This table records the calculated minimum direct gap and mean nearest-neighbour distance for 14 crystals that contain zinc. All calculations were done with HSE06 in VASP 6.6.1. It should be kept in mind that calculations of this kind do not establish that every crystal here can be made. Some are known only on paper.

| crystal | structure | minimum direct gap (eV) | mean nearest-neighbour distance (Å) |
|---|---|---|---|
| CsZnSb | P-6m2 | 1.1 | 3.111 |
| Mg2ZnCdTe4 | Cm | 2.3 | 2.736 |
| ZnHgPbSe3 | P3m1 | 1.6 | 2.640 |
| ZnCd3TeSe2S | Amm2 | 0.9 | 2.584 |
| Zn2Cd2SeS3 | R3m | 2.2 | 2.446 |
| ZnSnP2 | I-42d | 1.7 | 2.427 |
| Zn3Se2S | P3m1 | 2.5 | 2.406 |
| ZnCuAgSiSe4 | I-4 | 1.5 | 2.382 |
| ZnS | P3m1 | 3.3 | 2.350 |
| ZnCu2GeSe2S2 | C2 | 1.3 | 2.310 |
| ZnBeSe2 | I-42d | 3.6 | 2.296 |
| Zn2Cu4SiGeS8 | C2 | 2.3 | 2.238 |
| ZnGeO3 | Amm2 | 3.4 | 1.795 |
| V2Zn2O7 | C2/m | 4.2 | 1.749 |

The minimum direct gap ranged from 0.9 eV for ZnCd3TeSe2S to 4.2 eV for V2Zn2O7, so these two crystals had the smallest and the largest minimum direct gap in the set. On the whole, the minimum direct gap was smaller where the mean nearest-neighbour distance was larger, although the tendency was not strict. Mg2ZnCdTe4 did not follow this tendency. Its mean nearest-neighbour distance was larger than that of ZnCu2GeSe2S2 (2.736 Å against 2.310 Å), yet its minimum direct gap was larger, at 2.3 eV against 1.3 eV. ZnCu2GeSe2S2 and ZnBeSe2 had nearly the same mean nearest-neighbour distance (2.310 Å and 2.296 Å) but a clearly different minimum direct gap: 1.3 eV against 3.6 eV.